Computed mean nearest-neighbour distance, density and formation energy for crystals of space group P4/mmm

Using SevenNet-l3i5 in SevenNet 0.13.0, we computed the mean nearest-neighbour distance, density and formation energy of 13 crystals of space group P4/mmm. The table summarizes what came out. The mean atomic mass in the table is not a calculated result. It follows directly from the formula.

```
crystal	mean nearest-neighbour distance (Å)	mean atomic mass (u)	density (g/cm³)	formation energy (eV/atom)
PbBi	3.52	208.1	10.80	0.031
CsFeBr4	2.71	84.7	4.07	-0.883
NbNi2Rh	2.67	78.3	9.66	-0.328
NaInSe	2.86	72.3	3.63	-0.475
RbLaTa2O7	2.13	63.5	6.66	-2.946
Sr2NbPbO6	2.24	57.1	6.23	-2.208
Ba2ZrNbO6	2.26	55.5	6.20	-2.977
Al6CuW	2.74	51.2	5.76	-0.088
BaSr2Zr3O9	2.27	48.7	5.39	-3.204
Sr2NbSnO6	2.22	48.3	5.75	-2.438
Sr2TaAlO6	2.10	47.9	6.42	-3.021
LiLaRu2O6	2.12	44.4	5.98	-1.601
ZrSiO4	2.07	30.6	5.26	-2.315
```

The formation energy spans a range from −3.204 eV/atom for BaSr2Zr3O9 up to 0.031 eV/atom for PbBi. In most rows, a larger mean nearest-neighbour distance is paired with a higher formation energy. Treat this as a tendency, not a rule.

A counterexample: BaSr2Zr3O9 (mean nearest-neighbour distance 2.27 Å, formation energy −3.204 eV/atom) and LiLaRu2O6 (mean nearest-neighbour distance 2.12 Å, formation energy −1.601 eV/atom). The mean nearest-neighbour distance of BaSr2Zr3O9 is larger, yet its formation energy is lower. Group the rows into the 8 crystals that contain oxygen and the rest. The first group has a mean formation energy of −2.589 eV/atom, the second a mean of −0.349 eV/atom. With almost equal mean nearest-neighbour distance, 2.10 Å for Sr2TaAlO6 and 2.12 Å for LiLaRu2O6, the two crystals still differ clearly in formation energy, at −3.021 eV/atom and −1.601 eV/atom.